Surface energy and band gap across films that contain magnesium

Below you'll find surface energy and band gap for 16 films that contain magnesium. These are calculated values (PBEsol, run in GPAW 26.7.0).

| crystal | crystal structure | film | surface energy (J/m²) | band gap (eV) |
|---|---|---|---|---|
| SrMgO2(001) | Pnma | 10.8 Å | 1.19 | 2.901 |
| MgZnCdTe3(10-10) | P6_3mc | 7.7 Å | 0.27 | 1.664 |
| Mg2Cu2SnSb(100) | Pmn2_1 | 4.3 Å | 0.90 | 0.000 |
| K2MgH2F2(001) | I4/mmm | 19.9 Å | 0.14 | 3.581 |
| Mg6SiGe2(001) | Immm | 6.7 Å | 0.92 | 0.000 |
| Mg3Bi(111) | Cu3Au type | 13.2 Å | 0.51 | 0.000 |
| MgSnSb2(11-20) | R3m | 9.3 Å | 0.42 | 0.310 |
| LiMg(110) | CsCl type | 14.5 Å | 0.73 | 0.000 |
| Mg3Pd(111) | Cu3Au type | 4.8 Å | 0.91 | 0.000 |
| Na2MgCl4(100) | Pbam | 10.3 Å | 0.34 | 3.944 |
| MgO(11-20) | P6_3/mmc | 10.5 Å | 1.24 | 3.074 |
| MgFeF4(010) | Cmmm | 13.7 Å | 0.58 | 0.000 |
| MgZn3O4(11-20) | P3m1 | 6.5 Å | 1.14 | 1.781 |
| MgSnO2(010) | P2_1/m | 5.3 Å | 0.88 | 1.464 |
| MgSnN2(11-20) | R3m | 5.1 Å | 1.50 | 0.163 |
| Sr5Mg(10-10) | R32 | 8.1 Å | 0.38 | 0.000 |

MgSnN2(11-20) has the highest surface energy in the table (1.50 J/m²), and K2MgH2F2(001) has the lowest surface energy (0.14 J/m²). There's no clear trend linking the band gap to the surface energy among these crystals. The 4 crystals that contain oxygen have a mean surface energy of 1.11 J/m². The rest come to 0.63 J/m².